## Films that contain oxygen: calculated electron affinity, ionisation energy and band gap

The table below lists the electron affinity, ionisation energy and band gap of 15 films that contain oxygen. All values were calculated with HSEsol in VASP. The crystal structures had been relaxed beforehand with PBE.

\begin{tabular}{lrrrrr}
\hline
crystal & crystal structure & film & electron affinity (eV) & ionisation energy (eV) & band gap (eV) \\
\hline
SnO2(001) & rutile & 8.1 Å & 5.84 & 7.775 & 1.930 \\
In2O3(10-11) & R-3c & 9.2 Å & 5.67 & 7.822 & 2.149 \\
GeO2(0001) & P3\_121 & 11.6 Å & 4.66 & 9.762 & 5.106 \\
SiO2(0001) & P3\_121 & 7.3 Å & 4.51 & 9.728 & 5.219 \\
CeO2(111) & fluorite & 6.3 Å & 3.83 & 7.207 & 3.373 \\
ZrGeO4(100) & I-4m2 & 7.7 Å & 3.62 & 7.899 & 4.280 \\
CuBiSeO(100) & P4/nmm & 4.0 Å & 3.41 & 4.571 & 1.156 \\
Al2O3(10-11) & R-3c & 7.9 Å & 3.37 & 8.658 & 5.290 \\
MgHf2O5(010) & Cmcm & 10.3 Å & 3.30 & 8.355 & 5.051 \\
Bi2SeO2(101) & I4/mmm & 11.2 Å & 3.16 & 5.182 & 2.019 \\
ZrTiO4(001) & P2/c & 5.2 Å & 2.69 & 7.353 & 4.662 \\
LaYCu2O4(11-20) & – & 8 Å, Y at the surface & 1.83 & 5.611 & 3.782 \\
HfO2(100) & P4\_2/nmc & 9.0 Å & 1.62 & 6.129 & 4.511 \\
MgO(001) & rock salt & 8.5 Å & 1.50 & 6.426 & 4.931 \\
NaLaO2(110) & I4\_1/amd & 8.5 Å & 1.46 & 4.317 & 2.859 \\
\hline
\end{tabular}

Crystals with a higher ionisation energy generally also had a larger band gap. This did not hold for SnO2(001) and LaYCu2O4(11-20). The ionisation energy of SnO2(001), 7.775 eV, exceeded that of LaYCu2O4(11-20), 5.611 eV, but the band gap of SnO2(001) was smaller, at 1.930 eV against 3.782 eV. With values of ionisation energy of 7.822 eV and 7.899 eV, In2O3(10-11) and ZrGeO4(100) were almost alike in this respect, yet their band gap was clearly different: 2.149 eV for In2O3(10-11) and 4.280 eV for ZrGeO4(100).